## Shear modulus, volume per atom and transverse speed of sound of crystals that contain aluminium

I calculated the shear modulus, volume per atom and transverse speed of sound of 8 crystals that contain aluminium with PBE, running VASP, and set out the values in the table below.

| crystal | structure | shear modulus (GPa) | volume per atom (Å³) | transverse speed of sound (km/s) |
|---|---|---|---|---|
| Sc4AlN5 | C2/m | 149 | 11.0 | 6.0 |
| GaAlN2 | P3m1 | 112 | 11.2 | 4.9 |
| Sc2AlInN4 | C2/m | 119 | 11.2 | 4.7 |
| Al3InSbAs2P | Pmm2 | 34 | 25.8 | 2.9 |
| Be2AlNi3 | P-3m1 | 49 | 10.1 | 2.8 |
| Al2GaSb2As | Imm2 | 32 | 27.9 | 2.7 |
| InAlSb2 | P3m1 | 23 | 33.2 | 2.2 |
| Al2CdTe4 | spinel | 18 | 30.1 | 1.9 |

A larger volume per atom goes, in most cases, with a lower shear modulus. A counterexample: Sc2AlInN4 (volume per atom 11.2 Å³, shear modulus 119 GPa) and Be2AlNi3 (volume per atom 10.1 Å³, shear modulus 49 GPa). The volume per atom of Sc2AlInN4 is larger, yet its shear modulus is higher. If I take only the 3 crystals that contain nitrogen, the mean volume per atom comes to 11.1 Å³. The remaining crystals give a mean of 25.4 Å³.